Calculated volume per atom and Debye temperature for crystals that contain titanium

For 10 crystals that contain titanium, the volume per atom and Debye temperature were calculated at the PBE level using the unnamed plane-wave code. The results are collected in the following table.

\begin{tabular}{lrr}
\hline
crystal & volume per atom (Å³) & elastic Debye temperature (K) \\
\hline
TiZn3 (Cu3Au type) & 15.076 & 342 \\
TiNbMo2 (Imm2) & 16.438 & 369 \\
Hf2TiMo (Heusler) & 19.157 & 231 \\
TiO2 (P4\_2/mnm) & 10.651 & 774 \\
TiVSi2 (Pmmm) & 13.794 & 487 \\
TiTaN2 (P-3m1) & 10.433 & 665 \\
Ti2AlN3 (C2/m) & 9.291 & 956 \\
ZrTiGe (Cmcm) & 18.520 & 393 \\
TiNbSi2 (Pmmm) & 15.295 & 463 \\
TiSi2GeN4O2 (P1) & 13.823 & 591 \\
\hline
\end{tabular}

As a rule, though not without exception, a crystal with a higher Debye temperature has a smaller volume per atom. Compare ZrTiGe and TiZn3: the Debye temperature is 393 K for ZrTiGe and 342 K for TiZn3, so ZrTiGe has the higher Debye temperature. Its volume per atom, however, is larger: 18.520 Å³ against 15.076 Å³.

At one end of the volume per atom range stands Hf2TiMo with 19.157 Å³. At the other end stands Ti2AlN3 with 9.291 Å³. Of the crystals in the table, 3 contain nitrogen. Their mean volume per atom is 11.182 Å³, against 15.562 Å³ for the others.